For this table we took 12 crystals that contain boron and ran PBE+D3(BJ) calculations in Quantum ESPRESSO 7.5 to get their minimum direct gap and effective electron mass.

| crystal | minimum direct gap (eV) | electron mass (mₑ) |
|---|---|---|
| B2PN (P-6m2) | 0.445 | 0.11 |
| Al2B4SbN5 (Amm2) | 0.640 | 0.28 |
| AlB5As6 (Amm2) | 0.681 | 0.14 |
| MgB2I8 (P-3m1) | 0.911 | 0.41 |
| B2PN (Cmm2) | 0.942 | 0.43 |
| AlB5P3N3 (Cm) | 1.151 | 0.52 |
| Al2B2PN3 (Pmm2) | 1.154 | 0.36 |
| AlB5As3N3 (C2) | 1.516 | 0.54 |
| MgB2Br8 (P-3m1) | 2.154 | 0.58 |
| AlB2N3 (P6_3/mmc) | 2.391 | 0.73 |
| AlGa2B3N6 (P-6) | 2.639 | 0.47 |
| MgB2Cl8 (P-3m1) | 3.496 | 0.76 |

- MgB2Cl8 stood out with the largest effective electron mass of the set, 0.76 mₑ, and B2PN (P-6m2) with the smallest effective electron mass, 0.11 mₑ.
- As a tendency rather than a strict rule, the crystals with the larger minimum direct gaps also had the larger effective electron masses.
- Al2B2PN3 and B2PN (Cmm2) were among the cases that broke the trend. With 1.154 eV, Al2B2PN3 had a minimum direct gap that was larger than the 0.942 eV of B2PN (Cmm2), and still its effective electron mass of 0.36 mₑ was smaller than the 0.43 mₑ of B2PN (Cmm2).
- Down the group, MgB2Cl8 0.76 mₑ, MgB2Br8 0.58 mₑ, MgB2I8 0.41 mₑ, each step gave a smaller value of effective electron mass than the one before.